# Sheets that contain sulfur compared by band gap, electron affinity and mean nearest-neighbour distance

For 9 sheets that contain sulfur, the band gap, electron affinity and mean nearest-neighbour distance shown below come from calculations with optB88-vdW, run in CP2K 2026.2.

```
crystal	form	band gap (eV)	electron affinity (eV)	mean nearest-neighbour distance (Å)
HfS2	2 layers	1.327	5.393	2.540
MoS2	3 layers	1.078	4.535	2.433
GeSnS4	single layer	0.936	5.804	2.495
Pb8SeS7	single layer	1.739	2.861	2.719
Pb8Se5S3	single layer	1.511	3.096	2.788
ZrHfS4	2 layers	1.119	5.676	2.554
InS	turned 180°, S over In	1.169	5.290	2.564
ZrS2	parallel, S over a deeper S	1.113	5.721	2.578
WMoS4	single layer	1.708	4.378	2.418
```

Looking at band gap alone, Pb8SeS7 leads with 1.739 eV, and GeSnS4 trails with 0.936 eV. By and large, the larger the band gap, the smaller the electron affinity. The tendency has exceptions, among them HfS2 and MoS2. Although the band gap of HfS2 is larger, at 1.327 eV against 1.078 eV, its electron affinity is larger: 5.393 eV against 4.535 eV. In band gap, Pb8SeS7 and WMoS4 hardly differ (1.739 eV and 1.708 eV), yet the electron affinity of Pb8SeS7 is 2.861 eV while that of WMoS4 is 4.378 eV.